The table below lists the mean nearest-neighbour distance and surface energy of 7 films with (110) faces, all calculated with PET-MAD-S 1.6 in UPET.

| crystal | crystal structure | film | mean nearest-neighbour distance (Å) | surface energy (J/m²) |
|---|---|---|---|---|
| ZrN(110) | rock salt | 4.8 Å | 2.24 | 2.896 |
| CdF2(110) | fluorite | 7.5 Å | 2.27 | 0.703 |
| Cs2InAgF6(110) | Fm-3m | 12.7 Å | 2.30 | 0.398 |
| InBi(110) | zinc blende | 4.8 Å | 2.90 | 0.321 |
| PbTe(110) | rock salt | 13.6 Å | 3.08 | 0.299 |
| Na2PS3(110) | C2/m | 11.1 Å | 2.29 | 0.209 |
| K(110) | bcc | 14.9 Å | 4.60 | 0.114 |

K(110) has the largest mean nearest-neighbour distance here, 4.60 Å, while ZrN(110) has the smallest mean nearest-neighbour distance, 2.24 Å. On the whole, the mean nearest-neighbour distance goes down as the surface energy goes up: where the surface energy is higher, the mean nearest-neighbour distance tends to be smaller. The tendency does not hold everywhere. Compare InBi(110) and Na2PS3(110): the surface energy is 0.321 J/m² for InBi(110) and 0.209 J/m² for Na2PS3(110), while the mean nearest-neighbour distance is 2.90 Å for InBi(110) and 2.29 Å for Na2PS3(110), so the mean nearest-neighbour distance of InBi(110) is larger.